We calculated the maximum atomic spin moment and mean nearest-neighbour distance of 8 films with (001) faces with PBE in GPAW 26.7.0. The table collects the results.

```json
[
  {"crystal": "V4GaS8(001)", "crystal structure": "F-43m", "film": "9.8 Å", "max. spin moment of an atom (μB)": 1.339, "mean nearest-neighbour distance (Å)": 2.30},
  {"crystal": "MnNi2Ge2(001)", "crystal structure": "Cmcm", "film": "9.9 Å", "max. spin moment of an atom (μB)": 3.161, "mean nearest-neighbour distance (Å)": 2.39},
  {"crystal": "Fe2CuAuP2(001)", "crystal structure": "–", "film": "8 Å, P at the surface", "max. spin moment of an atom (μB)": 2.974, "mean nearest-neighbour distance (Å)": 2.71},
  {"crystal": "Fe(001)", "crystal structure": "bcc", "film": "7.1 Å", "max. spin moment of an atom (μB)": 2.919, "mean nearest-neighbour distance (Å)": 2.45},
  {"crystal": "Co2Ir(001)", "crystal structure": "C2/c", "film": "4.2 Å", "max. spin moment of an atom (μB)": 1.877, "mean nearest-neighbour distance (Å)": 2.49},
  {"crystal": "FeCo4(001)", "crystal structure": "Immm", "film": "18.9 Å", "max. spin moment of an atom (μB)": 2.615, "mean nearest-neighbour distance (Å)": 2.45},
  {"crystal": "Co5Cu2(001)", "crystal structure": "–", "film": "12 Å, Cu at the surface", "max. spin moment of an atom (μB)": 1.758, "mean nearest-neighbour distance (Å)": 2.48},
  {"crystal": "MnSi(001)", "crystal structure": "P2_13", "film": "6.8 Å", "max. spin moment of an atom (μB)": 2.730, "mean nearest-neighbour distance (Å)": 2.36}
]
```

The mean nearest-neighbour distance and the maximum atomic spin moment show no clear relation in this table. Averaged over the 3 crystals that contain iron, the maximum atomic spin moment is 2.836 μB. The remaining crystals average 2.173 μB. In the table, the largest maximum atomic spin moment belongs to MnNi2Ge2(001) (3.161 μB) and the smallest maximum atomic spin moment to V4GaS8(001) (1.339 μB).